Crystals that contain oxygen: volume per atom and effective hole mass

Calculations with LDA in CP2K 2026.2 gave volume per atom and effective hole mass for 10 crystals that contain oxygen, as tabulated below.

| crystal | volume per atom (Å³) | hole mass (mₑ) |
|---|---|---|
| NaCoO2 (R-3m) | 8.89 | 4.8 |
| MgZnO2 (P3m1) | 11.63 | 0.9 |
| ZrAl2O5 (Cmcm) | 10.82 | 1.1 |
| PbSbAsO6 (P-31c) | 13.32 | 0.6 |
| Mg2Zn3O5 (I-4m2) | 11.60 | 0.8 |
| Ga2O3 (R-3c) | 9.57 | 1.3 |
| Y2ScAlO6 (R-3) | 10.86 | 1.0 |
| InPO3 (R3m) | 11.38 | 1.0 |
| TiSiO4 (P-42_1m) | 8.84 | 1.8 |
| TiZnO3 (Imma) | 9.81 | 1.2 |

Volume per atom generally runs against effective hole mass: crystals whose effective hole mass is larger mostly have a smaller volume per atom. NaCoO2 and TiSiO4 run against this tendency. NaCoO2 has the larger effective hole mass, 4.8 mₑ against 1.8 mₑ, yet its volume per atom is larger: 8.89 Å³ against 8.84 Å³.